**Calculated ionisation energy and minimum direct gap of films with (11-20) faces**

Below are 10 films with (11-20) faces with their ionisation energy and minimum direct gap, as calculated in SIESTA with PW91. These calculations start from structures that had already been relaxed with PBE.

```
crystal            crystal structure   film  ionisation energy (eV)  minimum direct gap (eV)
BaCuP(11-20)                P6_3/mmc  6.3 Å                   2.807                     0.43
Al3GaInAs5(11-20)                R3m  6.2 Å                   5.183                     0.51
InBPN(11-20)                    P3m1  8.4 Å                   4.814                     0.52
SiC3(11-20)                      R3m  5.7 Å                   4.996                     0.54
LiO(11-20)                  P6_3/mmc  4.7 Å                   4.429                     1.83
Li2TaSbO6(11-20)                 R-3  7.8 Å                   7.121                     1.97
AlBN2(11-20)                    P3m1  7.2 Å                   4.980                     2.52
Zn5SeS4(11-20)                   R3m  7.8 Å                   6.108                     2.56
MgZn2SeS2(11-20)                P3m1  5.9 Å                   5.905                     2.74
NaHClF(11-20)                    R3m  4.1 Å                   7.365                     5.65
```

On the whole, the ionisation energy and the minimum direct gap go up together: a higher ionisation energy tends to come with a larger minimum direct gap. The trend breaks for Al3GaInAs5(11-20) and LiO(11-20). Al3GaInAs5(11-20) has an ionisation energy of 5.183 eV and LiO(11-20) one of 4.429 eV, yet the minimum direct gap is 0.51 eV for Al3GaInAs5(11-20) and 1.83 eV for LiO(11-20), so smaller for Al3GaInAs5(11-20). The same happens with Li2TaSbO6(11-20) and MgZn2SeS2(11-20). Of the two, Li2TaSbO6(11-20) has the higher ionisation energy (7.121 eV vs. 5.905 eV), while its minimum direct gap (1.97 eV) is smaller than that of MgZn2SeS2(11-20) (2.74 eV).